This table holds 16 crystals that contain titanium. The minimum optical phonon frequency, density and maximum zone-centre phonon frequency without LO shift shown for each were calculated with SevenNet-0 in SevenNet.

| crystal | min. optical phonon at Γ (cm⁻¹) | density (g/cm³) | max. phonon at Γ, no LO shift (cm⁻¹) |
|---|---|---|---|
| Hf2TiO6 (Immm) | -87.7 | 8.9 | 658.02 |
| Ti4TeSe3 (P-6m2) | 73.1 | 6.4 | 254.17 |
| KScTi2O6 (I-42m) | -206.1 | 4.1 | 755.92 |
| HfTiCd2O6 (I4/m) | -177.9 | 7.4 | 805.28 |
| LiLaTi2O6 (Amm2) | -200.4 | 4.7 | 739.38 |
| SrTiSnPbO6 (P4/mmm) | -218.8 | 7.0 | 736.63 |
| CaTiCuO4 (I4mm) | -262.8 | 4.6 | 747.48 |
| TiSnSe4 (Imma) | 35.9 | 5.2 | 241.26 |
| MgTi2O4 (I4/mmm) | -234.2 | 4.1 | 846.41 |
| ZrTi2SnO8 (Imm2) | -94.6 | 5.1 | 731.91 |
| Ti2Co5NiMo2 (P4/mmm) | 60.1 | 8.4 | 245.59 |
| TiNbO4 (P2_1) | 107.0 | 4.7 | 655.58 |
| TiNbCu2 (P-6m2) | 68.0 | 7.4 | 229.66 |
| Mg2HfTiO6 (I4mm) | -175.2 | 4.5 | 838.46 |
| Ti3VO8 (C2/m) | -74.8 | 4.2 | 735.00 |
| TiCu2Pt (F-43m) | 82.5 | 11.1 | 165.54 |

A higher maximum zone-centre phonon frequency without LO shift tends to come with a lower density here, although the pattern is not strict. Not every pair fits. The density of HfTiCd2O6 is higher than that of TiNbO4 (7.4 g/cm³ against 4.7 g/cm³), although the maximum zone-centre phonon frequency without LO shift of HfTiCd2O6 is higher (805.28 cm⁻¹ against 655.58 cm⁻¹). I split the table into the 11 crystals that contain oxygen and the remaining ones. Their mean densities are 5.4 g/cm³ and 7.7 g/cm³. A word on reading the phonon frequencies below: any negative value is really an imaginary frequency shown with a minus sign. Such a frequency means that the structure is not stable in this form. Whether all of these crystals can be made is not something these calculations show. Some of them exist only on paper.